In this table, 7 point defects in crystals that contain rubidium appear with their change in volume per atom, maximum gap near the Fermi level and distance to the site's neighbours. None of the numbers were measured. All were calculated with PBE in Quantum ESPRESSO.

```
crystal      crystal structure                                                               defect  change in volume (%)  max. gap near the Fermi level (eV)  mean distance to neighbours (Å)
Cs2RbF3                   Fmmm  Se-doped, −1.2% biaxial strain in the (110) plane, cell of 30 atoms                   3.4                               3.375                             3.31
RbAu3Se2                 P-3m1                                           Bi-doped, cell of 36 atoms                  -0.5                               1.280                             2.74
Rb3Mn2Cl7               I4/mmm                                                              7.14% O                  -4.2                               0.572                             1.88
Rb2Sn2O3                  R-3m                                           Ba-doped, cell of 28 atoms                  -3.6                               0.977                             2.95
RbKAl2Ge2O8                 P3                                                              12.5% H                   6.4                               2.114                             1.97
RbKIBr                  P4/mmm                                                             12.5% Ba                   1.9                               3.840                             3.37
RbBr                      Immm    Ca-doped, +3% biaxial strain in the (110) plane, cell of 32 atoms                  -0.3                               3.875                             3.00
```

As a tendency, maximum gap near the Fermi level and distance to the site's neighbours rise together. Entries with a larger maximum gap near the Fermi level generally show a larger distance to the site's neighbours. For RbKAl2Ge2O8 with 12.5% H and Ba-doped Rb2Sn2O3 the tendency is reversed: maximum gap near the Fermi level 2.114 eV against 0.977 eV, distance to the site's neighbours 1.97 Å against 2.95 Å, so RbKAl2Ge2O8 with 12.5% H has the larger maximum gap near the Fermi level but the smaller distance to the site's neighbours. The largest maximum gap near the Fermi level in the table belongs to Ca-doped RbBr, at 3.875 eV, and the smallest to Rb3Mn2Cl7 with 7.14% O, at 0.572 eV.